The table lists the densities of 7 crystals of space group R3m, calculated with MACE-MPA-0 in MACE. The column of mean atomic mass follows from the chemical formula and was not calculated.

```
crystal,mean atomic mass (u),density (g/cm³)
MgAlGaO4,26.4,4.125
Al4Cd2S7O,40.9,3.677
Al2Ga2AsP3,45.2,3.504
Ga5SbP4,59.4,4.395
AlAgSeS,61.5,4.220
InBSbP,69.6,5.176
InAuTeSe,129.6,6.532
```

As a tendency, the mean atomic mass is higher in those crystals whose density is higher. Compare MgAlGaO4 and Al2Ga2AsP3: the first has the higher density, 4.125 g/cm³ against 3.504 g/cm³, but its mean atomic mass is lower, 26.4 u against 45.2 u. That Al2Ga2AsP3 is less dense than MgAlGaO4 although its atoms are heavier is explained by the space they occupy. Each atom of Al2Ga2AsP3 takes 21.398 Å³, each atom of MgAlGaO4 only 10.638 Å³.